## Effective electron mass, effective hole mass and formation energy of crystals that contain selenium

For 8 crystals that contain selenium, we calculated the effective electron mass, effective hole mass and formation energy using rev-vdW-DF2 as implemented in Quantum ESPRESSO, and the results are collected here.

\begin{tabular}{lrrrr}
\hline
crystal & structure & electron mass (mₑ) & hole mass (mₑ) & formation energy (eV/atom) \\
\hline
Mo4Te4Se3S & Cm & 0.6 & 1.68 & -0.47 \\
Ge8Te3Se4S & Pm & 0.2 & 0.32 & -0.19 \\
Ge3SnTeSe2S & Pm & 0.3 & 0.38 & -0.26 \\
Hg4Se3S & Cc & 0.4 & 0.91 & -0.15 \\
Bi3Sb3Te3Se4S2 & P1 & 0.1 & 0.24 & -0.25 \\
Sn2SeS & P2\_1/m & 0.2 & 0.40 & -0.54 \\
Pb2SeS & P4mm & 0.2 & 0.14 & -0.61 \\
MoTeSe & Imm2 & 0.6 & 1.35 & -0.44 \\
\hline
\end{tabular}

The effective hole mass ranges from 0.14 mₑ for Pb2SeS to 1.68 mₑ for Mo4Te4Se3S. The effective electron mass and the effective hole mass broadly rise together: where the effective electron mass is larger, the effective hole mass is mostly larger. An exception appears for Ge3SnTeSe2S and Sn2SeS, where Ge3SnTeSe2S has the larger effective electron mass (0.3 mₑ against 0.2 mₑ) but a smaller effective hole mass (0.38 mₑ against 0.40 mₑ). Whether each of these crystals can actually be made is not settled by such calculations, and some are known only on paper.